Change in volume per atom and maximum gap near the Fermi level for a set of point defects in crystals that contain carbon

The values in the table come from PBEsol calculations in VASP 6.6.1 and give the change in volume per atom and maximum gap near the Fermi level of 12 point defects in crystals that contain carbon.

| crystal | crystal structure | defect | change in volume (%) | max. gap near the Fermi level (eV) |
|---|---|---|---|---|
| TiSiC2 | P3m1 | 16.7% N | −1.39 | 0.72 |
| ZrC | P6_3mc | Ga-doped, cell of 36 atoms | −1.06 | 0.60 |
| Mg3TeC | Pm-3m | Se-doped, cell of 40 atoms | −0.95 | 0.81 |
| C | P6_3/mmc | N-doped, cell of 48 atoms | −0.30 | 2.79 |
| CsCSN | Pnma | 12.5% B | −0.07 | 3.75 |
| HfSiC2 | P3m1 | Al-doped, cell of 32 atoms | 0.75 | 0.84 |
| Ag2CO3 | P2_1/m | Si-doped, cell of 36 atoms | 1.31 | 0.29 |
| Si3SnC4 | R3m | P-doped, −0.5% biaxial strain in the (111) plane, cell of 32 atoms | 1.41 | 1.16 |
| SiC | P6_3mc | In-doped, cell of 48 atoms | 1.99 | 1.42 |
| Si4SnC5 | I-4m2 | As-doped, cell of 50 atoms | 2.70 | 0.89 |
| Na2MgC2O6 | R-3 | Pb-doped, cell of 44 atoms | 3.42 | 2.66 |
| VInC2 | R3m | 7.14% P | 3.62 | 0.60 |

The change in volume per atom ranges from −1.39 % for TiSiC2 with 16.7% N to 3.62 % for VInC2 with 7.14% P. The table shows no clear relation between the maximum gap near the Fermi level and the change in volume per atom.